Density and band gap calculated for crystals of space group Imma that contain oxygen

We report here the density and band gap of 10 crystals of space group Imma that contain oxygen, as calculated at the PBE level in CP2K 2026.2.

| crystal | density (g/cm³) | band gap (eV) |
|---|---|---|
| BaZrSi2O7 | 5.381 | 2.089 |
| SiO2 | 1.753 | 6.128 |
| BaZrSn2O7 | 6.182 | 2.082 |
| CsTeSeO6 | 5.165 | 0.000 |
| LaAlO3 | 6.339 | 3.703 |
| YAlO3 | 5.242 | 4.395 |
| LaTiNO2 | 6.199 | 0.936 |
| VO2 | 2.844 | 0.000 |
| RbTeSeO6 | 4.693 | 0.000 |
| BaZrGe2O7 | 5.939 | 1.618 |

For the crystals in the table, the density and the band gap appear to be unrelated. Values of the density range from 1.753 g/cm³ for SiO2 to 6.339 g/cm³ for LaAlO3.

Calculations with PBE typically overestimate volumes by a small amount and therefore underestimate densities slightly.